Crystals that contain tellurium: band gap and effective electron mass

The table lists the band gap and effective electron mass of 8 crystals that contain tellurium, as calculated with LDA in VASP. Prior to these calculations, the structures had been relaxed with PBE.

| crystal | structure | band gap (eV) | electron mass (mₑ) |
|---|---|---|---|
| KIn2AgTe4 | I-4 | 0.311 | 0.07 |
| Zn5TeSe3S | Imm2 | 0.749 | 0.08 |
| KBiTe2 | R-3m | 0.955 | 0.13 |
| Ge4SnTe4S | Cm | 0.365 | 0.16 |
| In4Te2SeS | Pm | 0.624 | 0.22 |
| Ga4Te2SeS | Pm | 0.675 | 0.30 |
| Na4MgTe2Cl2 | I4/mmm | 0.582 | 0.33 |
| Sn2Pb4TeSeS4 | Amm2 | 0.721 | 0.41 |

The largest band gap in the table is found for KBiTe2 (0.955 eV), the smallest for KIn2AgTe4 (0.311 eV). No systematic connection between the band gap and the effective electron mass can be made out from the values listed. Measured band gaps are usually larger than those calculated with LDA.